The electron affinity, ionisation energy and band gap of films with (11-20) faces

We look at the electron affinity, ionisation energy and band gap of 10 films with (11-20) faces. The numbers are calculated, not measured. The method is AM05, and the program is SIESTA 5.4.2. Structure relaxation was done separately, with PBEsol.

```
crystal             crystal structure    film  electron affinity (eV)  ionisation energy (eV)  band gap (eV)
Ge2SnSe3(11-20)                  P3m1   6.0 Å                    4.02                     4.5           0.52
NbCuO3(11-20)                    R-3c  10.3 Å                    4.56                     5.5           0.91
ScInN2(11-20)                    P3m1   5.3 Å                    3.17                     4.2           1.02
Cd2Hg2Te3Se(11-20)               P3m1  11.3 Å                    4.12                     5.2           1.08
InGaZnO4(11-20)                   R3m   8.3 Å                    4.45                     6.0           1.52
YInTeSe(11-20)                    R3m   4.2 Å                    3.02                     4.8           1.76
AlInP2(11-20)                     R3m   4.0 Å                    3.48                     5.5           2.04
CdAs2O6(11-20)                  P-31m   4.9 Å                    5.18                     7.4           2.25
LuYO3(11-20)                 P6_3/mmc   7.3 Å                    1.27                     4.2           2.94
Li2TaNbO6(11-20)                  R-3  10.3 Å                    3.83                     6.9           3.06
```

A higher ionisation energy usually means a larger electron affinity in this table. The link is a tendency, not an exact one. One exception is Li2TaNbO6(11-20) against NbCuO3(11-20). Li2TaNbO6(11-20) has the higher ionisation energy (6.9 eV against 5.5 eV). Yet its electron affinity is smaller: 3.83 eV against 4.56 eV. AlInP2(11-20) and Ge2SnSe3(11-20) give another counterexample. Here AlInP2(11-20) has a higher ionisation energy than Ge2SnSe3(11-20), at 5.5 eV versus 4.5 eV. But the electron affinity of AlInP2(11-20) is smaller, at 3.48 eV versus 4.02 eV. The mean ionisation energy is 6.0 eV for the 5 crystals that contain oxygen. It is 4.8 eV for the others.